# Results for crystals that contain hydrogen: mean nearest-neighbour distance, density and band gap

We calculated the mean nearest-neighbour distance, density and band gap of 6 crystals that contain hydrogen with vdW-DF, using SIESTA, and collected the results in this table. Unlike the other columns, the mean atomic mass is simply worked out from each formula.

| crystal | mean atomic mass (u) | mean nearest-neighbour distance (Å) | density (g/cm³) | band gap (eV) |
|---|---|---|---|---|
| KPH2SO3 (Cm) | 19 | 1.5118 | 2.1 | 4.49 |
| MgH2 (rutile) | 9 | 1.9661 | 1.4 | 4.17 |
| MgH2 (Pbcn) | 9 | 1.9330 | 1.4 | 4.14 |
| MgH2 (Pnma) | 9 | 1.9982 | 1.7 | 2.45 |
| LiMgH2 (P4/mmm) | 8 | 2.0714 | 1.1 | 0.00 |
| MgH2 (fluorite) | 9 | 2.0735 | 1.6 | 0.00 |

On the whole, a larger mean nearest-neighbour distance goes along with a smaller band gap in this table. Not every pair fits. The mean nearest-neighbour distance of MgH2 (rutile) is larger than that of MgH2 (Pbcn) (1.9661 Å against 1.9330 Å), and still the band gap of MgH2 (rutile) is larger (4.17 eV against 4.14 eV).